A table of crystals that contain sulfur with their density of states near the Fermi level, density and mean nearest-neighbour distance

We start from a table of 9 crystals that contain sulfur. The columns give the density of states near the Fermi level, density and mean nearest-neighbour distance, which were obtained from LDA calculations run in VASP 6.6.1. Note the difference in kind here: the mean atomic mass comes from the formula alone, not from the calculations.

| crystal | structure | mean atomic mass (u) | DOS within 0.2 eV of the Fermi level (states/eV per atom) | density (g/cm³) | mean nearest-neighbour distance (Å) |
|---|---|---|---|---|---|
| SrMnSO2 | P4/mmm | 41.3 | 0.5 | 5.109 | 2.16 |
| SrFeSO2 | P4/mmm | 41.5 | 0.4 | 5.138 | 2.16 |
| LiFeSeS | P3m1 | 43.5 | 0.6 | 4.189 | 2.19 |
| FeS | NiAs type | 44.0 | 1.0 | 6.340 | 2.26 |
| GaCuS2 | P4/mmm | 49.3 | 0.4 | 5.496 | 2.44 |
| NaSmS2 | R-3m | 59.4 | 2.3 | 4.473 | 2.77 |
| Pd4S | P-42_1c | 91.5 | 0.5 | 10.765 | 2.33 |
| Pt2TeSeS2 | Cm | 110.1 | 0.2 | 9.521 | 2.45 |
| Pt3PbS4 | Pmmm | 115.1 | 0.4 | 9.360 | 2.35 |

A useful pair to look at is GaCuS2 and Pt2TeSeS2. With a mean nearest-neighbour distance of 2.44 Å and 2.45 Å they are close, yet the mean atomic mass is 49.3 u for GaCuS2 and 110.1 u for Pt2TeSeS2. Comparing the columns, crystals with a larger mean nearest-neighbour distance mostly have a higher mean atomic mass as well. A departure from this is found for NaSmS2 and Pt3PbS4. Although the mean nearest-neighbour distance of NaSmS2 is larger (2.77 Å versus 2.35 Å), its mean atomic mass is lower (59.4 u versus 115.1 u). A further exception is found with GaCuS2 and Pd4S. Of the two, GaCuS2 has the larger mean nearest-neighbour distance, 2.44 Å compared with 2.33 Å for Pd4S, but its mean atomic mass is lower, at 49.3 u against 91.5 u.

Keep in mind that LDA tends to give volumes a little too small, which makes the densities a little too high.